**Crystals that contain aluminium compared by effective hole mass and effective electron mass**

We calculated the effective hole mass and effective electron mass of 8 crystals that contain aluminium with SCAN, using VASP 6.6.1, and list them in the table. The calculations use crystal structures that had already been relaxed with another method, PBE.

| crystal | hole mass (mₑ) | electron mass (mₑ) |
|---|---|---|
| AlFe2BiO6 (R3) | 1.35 | 1.83 |
| BaZrAl2O6 (P4/mmm) | 1.95 | 0.67 |
| Al5P4N (Imm2) | 0.44 | 0.45 |
| YAl3P2N2 (Cm) | 0.53 | 0.37 |
| Li2AlAgN2 (Pmn2_1) | 1.77 | 0.35 |
| Sc2AlIn2N5 (I4mm) | 0.64 | 0.32 |
| AlBSbAs (P3m1) | 0.24 | 0.25 |
| Al4SbAs3 (P-43m) | 0.22 | 0.17 |

The largest effective electron mass belongs to AlFe2BiO6 (1.83 mₑ) and the smallest to Al4SbAs3 (0.17 mₑ). The effective hole mass and the effective electron mass largely go together: a larger effective hole mass usually comes with a larger effective electron mass. One exception is Li2AlAgN2, which has a larger effective hole mass than Al5P4N (1.77 mₑ against 0.44 mₑ) but a smaller effective electron mass (0.35 mₑ against 0.45 mₑ).